In this experiment the transverse speed of sound and mean nearest-neighbour distance of 18 crystals of space group Pm-3m were computed with LDA, and Quantum ESPRESSO was used for all runs. The table collects the results.

```
crystal,transverse speed of sound (km/s),mean nearest-neighbour distance (Å)
Ba3CdO4,2.5,2.6522
La4AsP3,2.9,2.9859
SrSn3Te4,2.0,3.1579
Mg3ZnO4,5.1,2.0889
ScPb3S4,2.0,2.8475
Li4IBr3,2.2,2.7278
La4PTe3,2.2,3.1264
La4Sb3As,2.3,3.1620
Sc3GaPb,2.6,2.6709
BaSr3O4,3.2,2.5920
BaMg3O4,3.9,2.3679
LaB6,5.4,1.8362
SnPb3Te4,1.9,3.1677
Y4AsP3,3.6,2.7968
Sc3PbS4,3.2,2.6570
Pb4SeS3,2.0,2.9456
Y4As3P,3.3,2.8324
LaSc3As4,3.1,2.7892
```

- In most pairs of crystals, the one with the higher transverse speed of sound has the smaller mean nearest-neighbour distance.
- The tendency does not hold for Y4As3P compared with Ba3CdO4. With 3.3 km/s its transverse speed of sound is higher than the 2.5 km/s of Ba3CdO4, while its mean nearest-neighbour distance of 2.8324 Å is larger than 2.6522 Å.
- The largest mean nearest-neighbour distance in this set belongs to SnPb3Te4 (3.1677 Å) and the smallest to LaB6 (1.8362 Å).